The table lists the change in volume per atom and distance to the site's neighbours of 16 boron-doped crystals, calculated with GFN1-xTB in tblite 0.8.0.

| crystal | crystal structure | defect | change in volume (%) | mean distance to neighbours (Å) |
|---|---|---|---|---|
| Si4Ge3Sn | P3m1 | B-doped, cell of 32 atoms | −5.26 | 2.1178 |
| Si3Ge2Sn | P3m1 | B-doped, cell of 24 atoms | −4.50 | 2.2017 |
| SiSn | R3m | B-doped, cell of 30 atoms | −4.48 | 2.2622 |
| GaAlP2 | P-4m2 | B-doped, cell of 24 atoms | −4.43 | 2.1352 |
| GeSn | zinc blende | B-doped, cell of 32 atoms | −4.38 | 2.1649 |
| SiGe | Cm | B-doped, cell of 24 atoms | −3.92 | 2.1733 |
| SiGe5 | P3m1 | B-doped, cell of 24 atoms | −3.67 | 2.2408 |
| GaAs | zinc blende | B-doped, cell of 32 atoms | −3.54 | 2.1678 |
| SiGe2Sn | R3m | B-doped, cell of 28 atoms | −3.26 | 2.2007 |
| SiGe5Sn2 | I-4 | B-doped, cell of 32 atoms | −2.85 | 2.1822 |
| SiGeSn | P3m1 | B-doped, cell of 36 atoms | −2.65 | 2.2186 |
| AlP | zinc blende | B-doped, cell of 54 atoms | −1.69 | 2.1835 |
| Si7Ge | P-4m2 | B-doped, −3% biaxial strain in the (001) plane, cell of 32 atoms | −1.63 | 2.1099 |
| TiN | I4/mmm | B-doped, −1% biaxial strain in the (001) plane, cell of 32 atoms | 0.90 | 2.1179 |
| TiC | P6_3/mmc | B-doped, cell of 32 atoms | 1.02 | 2.1521 |
| GeC | rock salt | B-doped, cell of 32 atoms | 1.34 | 2.2798 |

- The largest change in volume per atom in the table is found for B-doped GeC (1.34 %), the smallest for B-doped Si4Ge3Sn (−5.26 %).
- The change in volume per atom and the distance to the site's neighbours do not appear to be related in any clear way here.
- Among the 7 crystals that contain tin, the change in volume per atom averages −3.91 %, against −1.74 % among the others.